Below you'll find 15 crystals that contain nitrogen with their band gaps. These are calculated values. The method was PBE+D3(BJ), run in VASP 6.6.1. The structures were not relaxed with the method used here. That step was done with PBE. Mean atomic mass needs no calculation here. The formula alone gives it. The band gaps here are from PBE+D3(BJ). Those are usually smaller than what is measured.

| crystal | band gap (eV) | mean atomic mass (u) |
|---|---|---|
| Si3N4 (P6_3/m) | 4.24 | 20.04 |
| AlN (P6_3/mmc) | 3.22 | 20.49 |
| Al3PN2 (Cmc2_1) | 2.55 | 23.32 |
| SiGeN2O (Cm) | 3.28 | 28.95 |
| Si3Ge3N8 (R3) | 2.83 | 29.59 |
| Zn4Si3GeN8 (P1) | 2.61 | 33.15 |
| Al2InN3 (P-3m1) | 2.38 | 35.13 |
| AlGaPN (R3m) | 0.00 | 35.42 |
| AlGaPN (Pm) | 0.00 | 35.42 |
| Zn2SiGeN4 (P2_1) | 2.24 | 35.94 |
| Ge2N2O (Cmc2_1) | 2.46 | 37.85 |
| Zn4SiGe3N8 (P1) | 1.83 | 38.72 |
| Al2Ga2As3N (R3m) | 0.00 | 54.02 |
| GaIn2As2N (P3m1) | 0.00 | 77.20 |
| Au4BrN3Cl2 (C2) | 0.17 | 98.07 |

Mean atomic mass and band gap mostly move in opposite directions. Where the mean atomic mass is higher, the band gap is usually smaller. Compare Zn4SiGe3N8 with AlGaPN (R3m). Zn4SiGe3N8 has the higher mean atomic mass of the two, 38.72 u against 35.42 u. Its band gap is still larger, 1.83 eV against 0.00 eV. Ge2N2O and AlGaPN (Pm) also go against the tendency. With 37.85 u against 35.42 u, Ge2N2O has the higher mean atomic mass. Its band gap of 2.46 eV is still larger than the 0.00 eV of AlGaPN (Pm). With 35.42 u and 35.94 u, AlGaPN (R3m) and Zn2SiGeN4 are close in mean atomic mass. In band gap they are not, at 0.00 eV against 2.24 eV. Split the table by whether the crystals contain gallium. The 4 that do average 0.00 eV in band gap, the others 2.53 eV.